# Computed lattice parameter a and density for crystals with the cubic perovskite structure that contain fluorine

For 10 crystals with the cubic perovskite structure that contain fluorine, the table gives the lattice parameter a and density as calculated with PBE in VASP 6.6.1. Mean atomic masses are taken from the formulas, not from the calculations. Volumes from PBE are typically slightly larger than measured ones, which makes the densities slightly too low.

```
crystal	a (Å)	density (g/cm³)	mean atomic mass (u)
CsPbF3	4.90	5.6	79.4
CrBiF3	4.67	5.2	63.6
CsCdF3	4.56	5.3	60.5
NaHgF3	4.56	4.9	56.1
BaWF3	4.40	7.4	75.6
HfWF3	4.24	9.1	83.9
WBrF3	4.16	7.4	64.1
KFeF3	4.16	3.5	30.4
KZnF3	4.13	3.8	32.3
NaYbF3	4.12	6.0	50.6
```

Among these crystals, HfWF3 has the highest density, at 9.1 g/cm³, and KFeF3 the lowest density, at 3.5 g/cm³. Where the mean atomic mass is higher, the density is mostly higher as well. CrBiF3 runs against this tendency: its mean atomic mass is higher than that of NaYbF3 (63.6 u vs. 50.6 u), but its density is lower (5.2 g/cm³ vs. 6.0 g/cm³). Although the atoms of CrBiF3 are heavier than those of NaYbF3, they occupy more room (20.34 Å³ against 13.97 Å³ per atom), which makes CrBiF3 the less dense of the two. CsPbF3 and WBrF3 also run counter to the trend, with mean atomic mass values of 79.4 u and 64.1 u but density values of 5.6 g/cm³ and 7.4 g/cm³, respectively, i.e., a higher mean atomic mass but a lower density for CsPbF3. With a volume per atom of 23.56 Å³ against 14.41 Å³ for WBrF3, CsPbF3 has the lower density even though its atoms are heavier. For the 3 crystals that contain tungsten, the mean density is 8.0 g/cm³, compared with 4.9 g/cm³ for the rest.